Using GPAW at the r2SCAN+D3(BJ) level, we obtain the mean nearest-neighbour distance and formation energy of 16 crystals that contain chlorine, listed in the table.

| crystal | structure | mean nearest-neighbour distance (Å) | formation energy (eV/atom) |
|---|---|---|---|
| CsRbLiInCl6 | F-43m | 2.7384 | -2.007 |
| PCl3 | P6_3 | 2.0674 | -0.834 |
| Hg2ICl | I4mm | 2.5802 | -0.619 |
| AlCl3 | R-3 | 2.3211 | -1.824 |
| Mg3ICl5 | P31m | 2.5320 | -2.079 |
| BeCl2 | Ibam | 2.0287 | -1.651 |
| CaMg2Cl6 | C2/m | 2.5193 | -2.389 |
| GaTeCl | Pnnm | 2.3444 | -0.875 |
| ZrCl4 | P2/c | 2.3894 | -2.159 |
| YTaP2Cl2 | P-6m2 | 2.6744 | -0.431 |
| CuCl2 | CdI2 type | 2.4176 | -0.674 |
| Rb2CaH2Cl2 | P4/mmm | 2.6726 | -1.497 |
| CuCl2 | P4/mmm | 2.2428 | -0.441 |
| Be2BrCl3 | Cm | 2.0561 | -1.566 |
| Cd2AsCl | R3m | 2.5962 | -0.479 |
| ScTaP2Cl2 | P-6m2 | 2.6013 | -0.542 |

YTaP2Cl2 has the highest formation energy in the table (-0.431 eV/atom), and CaMg2Cl6 has the lowest formation energy (-2.389 eV/atom). The formation energy does not follow the mean nearest-neighbour distance in any clear way across these crystals. The 3 crystals that contain phosphorus have a mean formation energy of -0.602 eV/atom, and the others have one of -1.405 eV/atom.

These calculations do not show whether all of these crystals can be made, and some of them exist only on paper.